Crystals of space group P2_1 that contain oxygen: lattice parameter b and mean nearest-neighbour distance

For 7 crystals of space group P2_1 that contain oxygen, the lattice parameter b and mean nearest-neighbour distance were calculated with PET-OMAD-S in UPET. The results are listed in the table below.

| crystal | b (Å) | mean nearest-neighbour distance (Å) |
|---|---|---|
| CrWO6 | 7.590 | 1.7069 |
| WMoO6 | 7.568 | 1.7828 |
| SnSiO4 | 7.459 | 1.7348 |
| ZrMoO4 | 5.130 | 2.0311 |
| HfWO4 | 5.048 | 2.0347 |
| HfTiO4 | 5.016 | 1.9782 |
| SiGeN2O | 4.989 | 1.6993 |

No crystal in the table exceeds the lattice parameter b of CrWO6, which is 7.590 Å, and none falls below that of SiGeN2O, which is 4.989 Å. In this set of crystals, mean nearest-neighbour distance and lattice parameter b appear to be unrelated.